Computed density and volume per atom of crystals of space group Fmmm

I ran LDA calculations in SIESTA 5.4.2 for 9 crystals of space group Fmmm, and the table gives their density and volume per atom.

| crystal | density (g/cm³) | volume per atom (Å³) |
|---|---|---|
| Ga | 6.454 | 17.94 |
| Zr2CN | 7.130 | 12.14 |
| Sn | 7.473 | 26.38 |
| In3Sn2 | 7.551 | 25.59 |
| AgSnPb | 10.124 | 23.72 |
| TaNbSi | 10.727 | 15.58 |
| Bi | 10.757 | 32.26 |
| HfTaSi | 13.124 | 16.34 |
| W3Mo2 | 16.085 | 15.35 |

There is no clear trend linking the density to the volume per atom in these results. Mean atomic mass in u, divided by volume per atom in Å³ and multiplied by 1.6605, gives the density in g/cm³. The volume per atom is largest for Bi (32.26 Å³) and smallest for Zr2CN (12.14 Å³). For TaNbSi the volume per atom is 15.58 Å³ and for Bi it is 32.26 Å³, a clear difference, even though their density values, 10.727 g/cm³ and 10.757 g/cm³, are nearly the same.